Computed with AM05 (VASP 6.6.1): formation energy and volume per atom for 9 crystals that contain silicon.

| crystal | formation energy (eV/atom) | volume per atom (Å³) |
|---|---|---|
| SiTe2 (P4_12_12) | 0.026 | 33.10 |
| NiPd3Si8 (Pm-3m) | -0.337 | 15.07 |
| PtSi (wurtzite) | -0.347 | 18.85 |
| TaWMo2Si8 (I-4m2) | -0.587 | 13.46 |
| TaNi2Si2 (I4/mmm) | -0.607 | 12.53 |
| TaMoSi (P-62m) | -0.608 | 14.98 |
| ZrTiV2Si8 (C222) | -0.621 | 13.64 |
| PtSi (Pnma) | -0.753 | 14.77 |
| Ti2TaSiC2 (P-6m2) | -0.817 | 11.96 |

SiTe2 has the highest formation energy (0.026 eV/atom), Ti2TaSiC2 the lowest (-0.817 eV/atom). Crystals with a higher formation energy mostly have a larger volume per atom too. An exception: TaNi2Si2 has a higher formation energy than PtSi (Pnma) (-0.607 eV/atom, -0.753 eV/atom), and still its volume per atom is smaller (12.53 Å³, 14.77 Å³).